Notes on substitution energy and distance to the site's neighbours of tellurium-doped crystals

I used the unnamed code with PBEsol to calculate the substitution energy and distance to the site's neighbours of the 9 tellurium-doped crystals in this table.

| crystal | crystal structure | defect | substitution energy (eV) | mean distance to neighbours (Å) |
|---|---|---|---|---|
| ZrO2 | P4_2/nmc | Te-doped, cell of 24 atoms | 8.0 | 2.0904 |
| Si3N4 | P31c | Te-doped, cell of 28 atoms | 7.7 | 2.0637 |
| LiNbO3 | R3c | Te-doped, cell of 40 atoms | 7.5 | 2.1592 |
| PtN2 | Pa-3 | Te-doped, cell of 24 atoms | 3.8 | 2.2419 |
| Ca2CuBr2O2 | – | Te-doped, sheet, cell of 28 atoms | 2.8 | 3.0370 |
| Sc2S3 | Fddd | Te-doped, cell of 40 atoms | 1.6 | 2.8215 |
| NiBr2 | – | Te-doped, sheet, cell of 36 atoms | 1.5 | 2.5523 |
| CdSe | rock salt | Te-doped, cell of 54 atoms | 0.6 | 2.9221 |
| ZnSb | Pbca | Te-doped, cell of 32 atoms | 0.2 | 2.8252 |

- Of all entries, Te-doped Ca2CuBr2O2 comes out with the largest distance to the site's neighbours (3.0370 Å). The smallest distance to the site's neighbours is that of Te-doped Si3N4, at 2.0637 Å.
- As a rule in this table, a higher substitution energy goes together with a smaller distance to the site's neighbours.
- Te-doped Ca2CuBr2O2 and Te-doped NiBr2 go against this. Te-doped Ca2CuBr2O2 has the higher substitution energy of the two, 2.8 eV compared with 1.5 eV, but its distance to the site's neighbours, 3.0370 Å, is larger than the 2.5523 Å of Te-doped NiBr2.

Neutral defects only. The pure elements are the reservoir for the atoms exchanged.